Each row is one of 6 crystals of space group Cc that contain selenium. The columns hold the lattice parameter b, maximum zone-centre phonon frequency without LO shift and lattice parameter c. We calculated them in the unnamed code with PBEsol.

| crystal | b (Å) | max. phonon at Γ, no LO shift (cm⁻¹) | c (Å) |
|---|---|---|---|
| Al2TeSeS | 10.0587 | 455.1 | 7.10 |
| Ga2TeSeS | 10.1000 | 351.5 | 7.12 |
| BeCd2Se3 | 12.3165 | 477.7 | 6.93 |
| ZnCd2Se3 | 12.6082 | 210.5 | 7.23 |
| MgCd2Se3 | 12.7879 | 282.7 | 7.40 |
| Ca2MgSe3 | 13.5528 | 268.7 | 7.59 |

BeCd2Se3 has the highest maximum zone-centre phonon frequency without LO shift in the table, at 477.7 cm⁻¹. ZnCd2Se3 has the lowest maximum zone-centre phonon frequency without LO shift, at 210.5 cm⁻¹. Crystals with a higher maximum zone-centre phonon frequency without LO shift tend to have a smaller lattice parameter c. The tendency does not always hold. For MgCd2Se3 the maximum zone-centre phonon frequency without LO shift is 282.7 cm⁻¹, for ZnCd2Se3 it is 210.5 cm⁻¹. The lattice parameter c of MgCd2Se3 is 7.40 Å, which is larger than the 7.23 Å of ZnCd2Se3.